The table gives the minimum direct gap and effective hole mass calculated for 10 crystals of three elements. The calculations were performed with CP2K at the PBE+D4 level.

```
crystal          minimum direct gap (eV)  hole mass (mₑ)
In5AsP4 (I-4m2)                    0.334             0.1
Zn3CdO4 (Amm2)                     0.367             0.2
Cu2AuI3 (P3m1)                     0.450             0.3
Al3SbAs2 (Cm)                      0.775             0.2
MgHgS2 (P-4m2)                     1.077             0.3
MgZnSe2 (R3m)                      1.537             0.3
Mg5ZnS6 (Cmmm)                     1.677             0.5
KBiO2 (R-3m)                       1.707             2.5
Li4SeS (R-3m)                      3.616             0.6
AlBN2 (P3m1)                       5.134             0.8
```

In most cases, the effective hole mass is larger where the minimum direct gap is larger. An exception is found for Al3SbAs2 and Cu2AuI3. The minimum direct gap of Al3SbAs2 is larger (0.775 eV against 0.450 eV), yet its effective hole mass is smaller (0.2 mₑ against 0.3 mₑ). The effective hole mass ranges from 0.1 mₑ for In5AsP4 to 2.5 mₑ for KBiO2.